### Crystals of space group P2_1: density of states near the Fermi level and degree of spin polarisation near the Fermi level

The density of states near the Fermi level and degree of spin polarisation near the Fermi level in this table came from PBEsol calculations run in GPAW, one for each of the 15 crystals of space group P2_1.

```
crystal   DOS within 0.2 eV of the Fermi level (states/eV per atom)  degree of spin polarisation (%)
MnFeGe2                                                        0.73                            59.69
InFe2P                                                         0.69                            58.02
MnAlFeAs                                                       0.62                            56.24
InFe2Sb                                                        1.07                            55.09
MnGaFeAs                                                       0.67                            53.16
Mn2SiGe                                                        0.68                            42.51
MnReGe2                                                        0.58                            41.17
Al2CoPt                                                        0.67                            18.01
Cr2AlAs                                                        0.91                            16.27
CrFeSiGe                                                       0.86                            13.80
TiMnSi2                                                        0.65                             5.09
CrMoSi2                                                        0.90                             5.05
CrFeSi2                                                        0.91                             4.25
FeMoSi2                                                        0.79                             3.85
NbMnSi2                                                        0.67                             0.62
```

MnFeGe2 stood out with the highest degree of spin polarisation near the Fermi level of the set, 59.69 %, and NbMnSi2 with the lowest degree of spin polarisation near the Fermi level, 0.62 %. The densities of states near the Fermi level and degrees of spin polarisation near the Fermi level in the table did not line up in any clear way. When we split the table, the 7 crystals that contain silicon averaged a degree of spin polarisation near the Fermi level of 10.74 % and the rest one of 44.71 %.